# Calculated maximum gap near the Fermi level, distance to the site's neighbours and change in volume per atom of point defects in crystals that contain silicon

Listed here are 7 point defects in crystals that contain silicon with their maximum gap near the Fermi level, distance to the site's neighbours and change in volume per atom, all calculated at the r2SCAN level using VASP.

| crystal | crystal structure | defect | max. gap near the Fermi level (eV) | mean distance to neighbours (Å) | change in volume (%) |
|---|---|---|---|---|---|
| SiGe2Sn | I-42d | Sb-doped, cell of 32 atoms | 0.448 | 2.7200 | 2.2 |
| SiGe | wurtzite | 5.56% As | 0.477 | 2.4367 | 0.0 |
| Si3Ge2Sn | P3m1 | Sb-doped, cell of 24 atoms | 0.513 | 2.6082 | 0.2 |
| SiGe3O8 | P2/m | 12.5% Cl | 0.521 | 2.5616 | 27.9 |
| SiC3 | P3m1 | As-doped, cell of 36 atoms | 1.474 | 1.8647 | 0.7 |
| Si3Ge3N8 | Imm2 | O-doped, cell of 28 atoms | 2.702 | 2.0214 | 1.2 |
| Li2SiO3 | Cmc2_1 | Ge-doped, cell of 36 atoms | 5.536 | 1.7605 | 1.4 |

The largest maximum gap near the Fermi level belongs to Ge-doped Li2SiO3 (5.536 eV), the smallest maximum gap near the Fermi level to Sb-doped SiGe2Sn (0.448 eV). In most cases a crystal with a larger distance to the site's neighbours has a smaller maximum gap near the Fermi level. The tendency does not hold for Sb-doped Si3Ge2Sn against SiGe with 5.56% As: the distance to the site's neighbours is larger for Sb-doped Si3Ge2Sn (2.6082 Å against 2.4367 Å), whereas its maximum gap near the Fermi level is larger (0.513 eV against 0.477 eV).